Below are calculated values of the distance to the site's neighbours and change in volume per atom for 9 point defects in crystals that contain copper. The method is PET-OMat-S, and the program is UPET.

| crystal | crystal structure | defect | mean distance to neighbours (Å) | change in volume (%) |
|---|---|---|---|---|
| In4CuAg | I422 | 12.5% Mg | 2.9343 | 0.737 |
| Al2CuS2O2 | Imma | Cl-doped, cell of 28 atoms | 2.5389 | 0.119 |
| Cu3AuSn4 | C2/m | Li-doped, cell of 32 atoms | 2.7687 | -1.042 |
| Cu4Te3Se | P-6m2 | P-doped, cell of 32 atoms | 2.4478 | -1.910 |
| LaGa3Cu | I4mm | Ag-doped, cell of 25 atoms | 2.5925 | 1.733 |
| ScInCu2O4 | P2/m | Zn-doped, cell of 32 atoms | 1.8987 | 0.157 |
| CuO | zinc blende | 6.25% N | 1.8436 | -0.563 |
| Al2CuAg | P2/m | 6.25% Ge, +2.4% biaxial strain in the (001) plane | 2.8554 | 0.255 |
| CdCuF4 | I4/mcm | Ag-doped, cell of 24 atoms | 2.0950 | 2.722 |

No clear link between the distance to the site's neighbours and the change in volume per atom can be seen here. The change in volume per atom of Ag-doped CdCuF4 is 2.722 %, the largest in the table. The change in volume per atom of P-doped Cu4Te3Se is -1.910 %, the smallest.